Calculated net spin moment per atom and volume per atom for crystals that contain manganese

The table below lists the net spin moment per atom and volume per atom of 10 crystals that contain manganese, calculated with PBE in VASP 6.6.1.

```
crystal      structure  net moment per atom (μB)  volume per atom (Å³)
Rb4MnBi2        C222_1                       0.0                 48.40
Y2Mn5Rh3        Cmc2_1                       0.3                 16.99
ZrMnNi            Amm2                       0.0                 14.30
MnCu2As       I4_1/amd                       0.0                 13.81
SrMn9P5       P6_3/mmc                       0.6                 13.40
MnHg2ReO6        Fm-3m                       0.4                 12.41
MnFeNi2         I4/mmm                       1.8                 11.79
MnMo2B2         P4/mbm                       0.0                 10.61
Sc2MnNi20C6      Fm-3m                       0.2                  9.90
MnB12C2           Imma                       0.0                  7.27
```

In this table, the net spin moment per atom and the volume per atom show no clear relation to each other. For the 3 crystals that contain nickel, the mean net spin moment per atom is 0.7 μB, and for all the others it is 0.2 μB.